# Results for crystals of space group Pmn2_1: band gap and effective hole mass

This table holds band gap and effective hole mass of 7 crystals of space group Pmn2_1, each computed with PBE using GPAW. Geometries come from an earlier relaxation with rev-vdW-DF2.

```
crystal  band gap (eV)  hole mass (mₑ)
Ge2NF            0.627             0.7
Ge2PBr           1.073             0.4
GeO              1.158             0.5
Ge2IN            0.758             0.4
ZnSnTe2          0.301             0.4
SnO              1.365             0.9
PbO              1.664             2.1
```

- Of all entries, PbO has the largest band gap at 1.664 eV, while ZnSnTe2 has the smallest at 0.301 eV.
- In most cases a larger effective hole mass comes with a larger band gap.
- The comparison between Ge2NF and Ge2PBr breaks the pattern. The effective hole mass is 0.7 mₑ for Ge2NF and 0.4 mₑ for Ge2PBr, but the band gap of Ge2NF, 0.627 eV, is smaller than the 1.073 eV found for Ge2PBr.
- The mean band gap is 1.396 eV among the 3 crystals that contain oxygen and 0.690 eV among the rest.
- The band gap grows steadily down the group: GeO 1.158 eV, SnO 1.365 eV, PbO 1.664 eV.